Data on crystals of space group P4/mmm: maximum zone-centre phonon frequency without LO shift, volume per atom and minimum optical phonon frequency

Listed here are 9 crystals of space group P4/mmm with their maximum zone-centre phonon frequency without LO shift, volume per atom and minimum optical phonon frequency, all calculated with CHGNet 0.3.0 using the chgnet package.

| crystal | max. phonon at Γ, no LO shift (cm⁻¹) | volume per atom (Å³) | min. optical phonon at Γ (cm⁻¹) |
|---|---|---|---|
| LaZr2CuO6 | 728.4 | 14.23 | -137.80 |
| Ba2VBiO6 | 658.5 | 15.31 | -261.19 |
| Ba2VFeO6 | 577.4 | 13.13 | -272.36 |
| LaYV2O6 | 570.4 | 12.08 | -208.44 |
| SrCaFe2O6 | 451.7 | 11.69 | -135.97 |
| CdCuO2 | 450.8 | 11.77 | -245.64 |
| BaCoCO2 | 402.6 | 13.14 | -501.42 |
| CoNiSi4 | 333.4 | 13.06 | -148.48 |
| CoPt | 146.4 | 13.39 | 79.08 |

The highest minimum optical phonon frequency in the table belongs to CoPt, at 79.08 cm⁻¹, and the lowest to BaCoCO2, at -501.42 cm⁻¹. No clear pattern links the minimum optical phonon frequency to the maximum zone-centre phonon frequency without LO shift in these data. The minimum optical phonon frequency of LaZr2CuO6, -137.80 cm⁻¹, is close to that of SrCaFe2O6, -135.97 cm⁻¹. Their maximum zone-centre phonon frequencies without LO shift, however, are 728.4 cm⁻¹ and 451.7 cm⁻¹. The 3 crystals that contain barium have a mean minimum optical phonon frequency of -344.99 cm⁻¹, against -132.88 cm⁻¹ for the rest. By convention, the phonon frequencies tabulated here are given as negative where they are imaginary. A structure with such a frequency is not stable in this form.